The change in volume per atom and distance to the site's neighbours of point defects in crystals that contain silicon

For 8 point defects in crystals that contain silicon, the change in volume per atom and distance to the site's neighbours were computed with MACE-MPA-0 in MACE 0.3.16, and the results appear in the table.

\begin{tabular}{lrrrr}
\hline
crystal & crystal structure & defect & change in volume (\%) & mean distance to neighbours (Å) \\
\hline
SiN2 & Pa-3 & Se-doped, cell of 48 atoms & 1.67 & 2.03 \\
SiC & R3m & 14.3\% In & 7.07 & 2.19 \\
ZrSiO4 & I4\_1/amd & Lu-doped, cell of 48 atoms & 0.83 & 2.29 \\
Si5Ge3 & R3m & P-doped, cell of 32 atoms & -0.78 & 2.40 \\
Co3Ni2Si10 & C2/m & Cu-doped, cell of 30 atoms & 1.01 & 2.41 \\
Pd2Si & antifluorite & Cu-doped, cell of 24 atoms & -0.45 & 2.48 \\
NiPdSi2 & P2\_1/m & 6.25\% Ga & 0.54 & 2.55 \\
HfPtSi & Pnma & Ti-doped, cell of 24 atoms & -0.91 & 3.02 \\
\hline
\end{tabular}

The change in volume per atom and the distance to the site's neighbours tended to move in opposite directions in this table. Not every pair followed this tendency. NiPdSi2 with 6.25% Ga had the larger change in volume per atom (0.54 % against -0.78 % for P-doped Si5Ge3), yet its distance to the site's neighbours was larger: 2.55 Å against 2.40 Å. The distance to the site's neighbours ranged from 2.03 Å for Se-doped SiN2 to 3.02 Å for Ti-doped HfPtSi.